# Calculated density of states near the Fermi level and change in volume per atom for silver-doped crystals

The table lists the density of states near the Fermi level and change in volume per atom of 10 silver-doped crystals, calculated with PBE in Quantum ESPRESSO 7.5.

| crystal | crystal structure | defect | DOS within 0.4 eV of the Fermi level (states/eV per atom) | change in volume (%) |
|---|---|---|---|---|
| NaLiPt4 | F-43m | Ag-doped, cell of 24 atoms | 0.4 | −0.5 |
| NaLiHg | P-6m2 | Ag-doped, cell of 36 atoms | 0.4 | −0.2 |
| NaAu2 | cubic Laves | Ag-doped, cell of 24 atoms | 0.3 | 0.1 |
| TiZnGa2 | P4/mmm | Ag-doped, cell of 32 atoms | 0.3 | 1.0 |
| CuOsO3 | R-3c | Ag-doped, cell of 40 atoms | 0.7 | 1.1 |
| PdPb2 | I4/mcm | Ag-doped, cell of 24 atoms | 0.5 | 1.3 |
| Co | fcc | Ag-doped, cell of 27 atoms | 1.1 | 2.2 |
| YNi2Si2 | I4/mmm | Ag-doped, cell of 25 atoms | 0.6 | 2.3 |
| Ni | fcc | Ag-doped, cell of 27 atoms | 1.5 | 2.5 |
| ScNi2 | cubic Laves | Ag-doped, cell of 24 atoms | 0.8 | 2.7 |

Ag-doped ScNi2 and Ag-doped NaLiPt4 mark the two ends of the range in change in volume per atom, with 2.7 % and −0.5 %. A larger change in volume per atom tends to come with a higher density of states near the Fermi level.

Ag-doped NaAu2 and Ag-doped NaLiPt4 go against this. Ag-doped NaAu2 has the larger change in volume per atom (0.1 % against −0.5 %), yet its density of states near the Fermi level, 0.3 states/eV per atom, is lower than that of Ag-doped NaLiPt4, 0.4 states/eV per atom. Averaged over the 3 crystals that contain sodium, the change in volume per atom is −0.2 %. For the remaining crystals it is 1.9 %.